Calculated minimum direct gap, effective hole mass, formation energy and volume per atom for crystals of space group Cmmm

I ran r2SCAN calculations in GPAW for 6 crystals of space group Cmmm and collected their minimum direct gap, effective hole mass, formation energy and volume per atom in the table below.

```
crystal    minimum direct gap (eV)  hole mass (mₑ)  formation energy (eV/atom)  volume per atom (Å³)
Sc2AlInN4                      1.4            0.35                      -1.310                  11.0
CaZnO2                         2.3            3.52                      -2.259                  15.1
TiGeO4                         1.7            1.67                      -2.548                   9.9
Ta2O5                          3.3            2.12                      -3.065                  13.8
TaAlO4                         2.4            1.64                      -3.134                  10.4
ScTaO4                         3.1            2.07                      -3.430                  11.9
```

The volume per atom ranges from 9.9 Å³ for TiGeO4 to 15.1 Å³ for CaZnO2. In general, a larger effective hole mass goes with a larger volume per atom in this set, with some exceptions. One exception is TiGeO4: its effective hole mass is larger than that of Sc2AlInN4 (1.67 mₑ against 0.35 mₑ), yet its volume per atom is smaller (9.9 Å³ against 11.0 Å³).